# A table of maximum zone-centre phonon frequencies without LO shift for crystals that contain gallium

We start with 15 crystals that contain gallium. Their maximum zone-centre phonon frequencies without LO shift were calculated with PET-OMat-S in UPET 0.3.1, and the table shows the results. Unlike the other columns, the mean atomic mass needs no calculation of this kind, since it is fixed by the formula.

| crystal | structure | mean atomic mass (u) | max. phonon at Γ, no LO shift (cm⁻¹) |
|---|---|---|---|
| Y3Sc4GaN8 | Pmmm | 39.3 | 654.9 |
| YScGa2N4 | P2/m | 41.2 | 615.7 |
| AlGa4In3N8 | Pm | 47.6 | 676.1 |
| AlGaIn2N4 | Pm | 47.8 | 676.7 |
| Al3Ga3Fe2 | P2/m | 50.2 | 421.5 |
| Ga3AsPN | P3m1 | 54.8 | 547.2 |
| Ga6As4PN | Pmm2 | 63.6 | 534.5 |
| Al3Ga2Sb2As3 | R3m | 68.9 | 357.6 |
| Ga2SbP | P3m1 | 73.0 | 319.2 |
| CrGa8W | C2/m | 79.4 | 208.3 |
| Ga2SbAs | P3m1 | 84.0 | 233.4 |
| GaSb3As4 | R3m | 91.8 | 265.9 |
| GaTlAsP | Pmm2 | 95.0 | 293.5 |
| GaSnTe2 | P4/mmm | 110.9 | 82.0 |
| Ga4InBi5 | R3m | 143.9 | 170.2 |

Of all the crystals in the table, AlGaIn2N4 has the highest maximum zone-centre phonon frequency without LO shift, at 676.7 cm⁻¹, and GaSnTe2 the lowest maximum zone-centre phonon frequency without LO shift, at 82.0 cm⁻¹. If you sort the table by mean atomic mass, you will find that a higher mean atomic mass generally means a lower maximum zone-centre phonon frequency without LO shift. Not every pair follows this pattern. Compare GaTlAsP and CrGa8W: GaTlAsP has the higher mean atomic mass, 95.0 u to 79.4 u, and still its maximum zone-centre phonon frequency without LO shift, 293.5 cm⁻¹, is higher than the 208.3 cm⁻¹ of CrGa8W.